This table contains 9 films with (001) faces. For each, the density of states near the Fermi level, work function and net spin moment per atom were calculated with LDA in CP2K. Before these calculations, all structures had been relaxed with PBE.

| crystal | crystal structure | film | DOS within 0.2 eV of the Fermi level (states/eV per atom) | work function (eV) | net moment per atom (μB) |
|---|---|---|---|---|---|
| Ti3Se2O4(001) | – | 9 Å, Se at the surface | 0.46 | 5.548 | 0.1 |
| VO2(001) | P4_2/mnm | 4.3 Å | 0.41 | 5.323 | 0.1 |
| Ti3Se2S(001) | – | 9 Å, S at the surface | 1.15 | 4.108 | 0.2 |
| MnSn2Te6(001) | – | 8 Å, Sn at the surface | 0.51 | 5.298 | 0.3 |
| MnCr2Te6(001) | – | 8 Å, Cr at the surface | 0.57 | 5.117 | 0.8 |
| MnTe2(001) | – | 8 Å, Mn at the surface | 0.42 | 5.175 | 1.0 |
| MnP(001) | Pnma | 5.9 Å | 0.86 | 5.156 | 1.1 |
| Fe2Ni(001) | I4/mmm | 5.6 Å | 1.06 | 4.310 | 2.2 |
| MnO(001) | rock salt | 6.7 Å | 0.29 | 2.833 | 2.5 |

In most cases, a larger net spin moment per atom goes with a smaller work function. Compared with Ti3Se2S(001), MnTe2(001) has a larger net spin moment per atom (1.0 μB against 0.2 μB) but a work function that is larger (5.175 eV against 4.108 eV). This pair runs against the tendency.